Scope: 7 sheets that contain sulfur. Quantities: effective hole mass and band gap. Method: LDA, run in CP2K.

| crystal | form | hole mass (mₑ) | band gap (eV) |
|---|---|---|---|
| Al2SeS | 2 layers | 3.7 | 1.58 |
| Ga2SeS | 2 layers | 2.9 | 1.66 |
| Mo2Te2SeS | single layer | 2.8 | 1.18 |
| MoS2 | 2 layers | 0.8 | 1.12 |
| SiSeS | single layer | 0.4 | 0.56 |
| Sn3Se4S2 | 2 layers | 0.3 | 0.67 |
| Sc2TeSeS | single layer | 0.2 | 0.89 |

The extremes of band gap are 1.66 eV for Ga2SeS and 0.56 eV for SiSeS. Sorting by band gap shows a tendency: a larger band gap is usually paired with a larger effective hole mass. Sc2TeSeS departs from the tendency relative to SiSeS: a larger band gap (0.89 eV against 0.56 eV) with a smaller effective hole mass (0.2 mₑ against 0.4 mₑ).